## Computed band gaps for a set of crystals that contain gallium

Calculations with LDA in GPAW 26.7.0 gave the band gaps of 6 crystals that contain gallium, which the table reports. The geometries had been relaxed with PBE+D3(BJ) before the present calculations. The mean atomic mass follows from the chemical formula and is not a result of the calculations.

| crystal | structure | mean atomic mass (u) | band gap (eV) |
|---|---|---|---|
| GaS | R-3m | 50.89 | 1.279 |
| AlGa4In3S8 | P3m1 | 56.68 | 0.995 |
| Na2Ga2Se3S | P3m1 | 56.80 | 0.000 |
| AlGa4In3Se8 | P3m1 | 80.13 | 0.431 |
| GaTe | P6_3/mmc | 98.66 | 0.000 |
| AlGa4In3Te8 | P3m1 | 104.45 | 0.189 |

As a tendency, the crystals with the higher mean atomic masses have the smaller band gaps. The tendency does not hold for AlGa4In3Te8 compared with Na2Ga2Se3S. Although the mean atomic mass of AlGa4In3Te8 is higher, at 104.45 u against 56.80 u, its band gap of 0.189 eV is larger than the 0.000 eV of Na2Ga2Se3S. Averaged over the 3 crystals that contain sulfur, the band gap is 0.758 eV. For the remaining crystals it is 0.207 eV. Measured band gaps are usually larger than those from LDA. Whether each of these crystals can be made is not settled by such calculations, and some of them exist only on paper.